Each row gives the calculated ionisation energy and surface energy of one of 11 films with (010) faces that contain sulfur (LDA, GPAW 26.7.0).

```
crystal          crystal structure    film  ionisation energy (eV)  surface energy (J/m²)
BaSnS2(010)                 P2_1/c   5.9 Å                   4.139                   0.29
BiSb3Te4S2(010)                 Cm   4.2 Å                   4.898                   0.32
Ge5Te4S(010)                    Cm   4.1 Å                   4.718                   0.37
ZnCd2Te2S(010)                Imm2   8.6 Å                   5.278                   0.41
ZnCdHgS3(010)                 Imm2   5.9 Å                   5.810                   0.54
ZnCd2SeS2(010)                  Cm   6.0 Å                   5.930                   0.54
Zn3SeS2(010)                    Cc  17.2 Å                   6.026                   0.59
Cu2SnS3(010)                    Cc  11.3 Å                   5.032                   0.62
MgZn2S3(010)                    Cc  17.2 Å                   6.215                   0.69
HfSnS3(010)                   Pnma   7.4 Å                   6.083                   0.70
La2S3(010)                    Pnma   8.2 Å                   5.107                   1.06
```

The highest surface energy belongs to La2S3(010) (1.06 J/m²), the lowest to BaSnS2(010) (0.29 J/m²). Where the ionisation energy is higher, the surface energy tends to be higher too. The trend fails for Zn3SeS2(010) against La2S3(010). With the higher ionisation energy (6.026 eV against 5.107 eV), Zn3SeS2(010) has the lower surface energy (0.59 J/m² against 1.06 J/m²). The ionisation energy hardly separates Cu2SnS3(010) (5.032 eV) from La2S3(010) (5.107 eV), but the surface energy does: 0.62 J/m² against 1.06 J/m².